**Calculated values of Fermi velocity and density of states near the Fermi level: crystals with the hcp structure**

The table lists the Fermi velocity and density of states near the Fermi level of 12 crystals with the hcp structure, calculated with WC in Elk. Before these calculations, the structures had been relaxed using PBEsol.

```
crystal  mean Fermi velocity (×10⁵ m/s)  DOS within 0.2 eV of the Fermi level (states/eV per atom)
Er                                0.565                                                       7.83
Ni                                2.169                                                       1.97
Lu                                3.104                                                       1.63
Cr                                3.230                                                       1.55
Mo                                5.217                                                       1.28
Ru                                6.999                                                       0.76
Li                                7.918                                                       0.49
K                                 7.935                                                       0.74
Cu                                9.562                                                       0.33
Au                               12.911                                                       0.30
Cd                               13.354                                                       0.23
Al                               14.673                                                       0.43
```

As a rule, though not always, a higher density of states near the Fermi level comes with a lower Fermi velocity. Al does not follow this pattern: its density of states near the Fermi level is higher than that of Au (0.43 states/eV per atom against 0.30 states/eV per atom), yet its Fermi velocity is higher (14.673 ×10⁵ m/s against 12.911 ×10⁵ m/s). The Fermi velocity is highest for Al, at 14.673 ×10⁵ m/s, and lowest for Er, at 0.565 ×10⁵ m/s.